We calculated the net spin moment per atom, work function and mean nearest-neighbour distance of 7 films that contain aluminium with PBEsol. The runs were done in VASP. The table below collects the results.

```
crystal         crystal structure                     film  net moment per atom (μB)  work function (eV)  mean nearest-neighbour distance (Å)
Mn2AlAu(110)                 Pmmm                    9.0 Å                     1.673                4.68                               2.6391
CeAlSi(110)                I4_1md                    4.4 Å                     0.257                3.51                               2.6120
Al3Co5Pt2(110)                  –  10 Å, Pt at the surface                     0.467                5.42                               2.4471
AlCo3(001)                      –   8 Å, Al at the surface                     1.000                4.73                               2.4247
AlFe2Co(110)               P4/mmm                    3.8 Å                     1.599                4.63                               2.3557
AlCo(10-10)                  R-3m                    4.6 Å                     0.392                4.36                               2.3532
AlCo3B2(010)                    –  11 Å, Al at the surface                     0.076                3.13                               2.0546
```

Crystals with a larger work function tend to have a larger net spin moment per atom. The trend is not strict. Compare Al3Co5Pt2(110) with Mn2AlAu(110). The work function is larger for Al3Co5Pt2(110) (5.42 eV against 4.68 eV). The net spin moment per atom is smaller for Al3Co5Pt2(110) (0.467 μB against 1.673 μB).

With work functions of 4.68 eV and 4.73 eV, Mn2AlAu(110) and AlCo3(001) are almost equal in work function. Their net spin moments per atom, 1.673 μB and 1.000 μB, are well apart. The net spin moment per atom spans from 0.076 μB for AlCo3B2(010) to 1.673 μB for Mn2AlAu(110).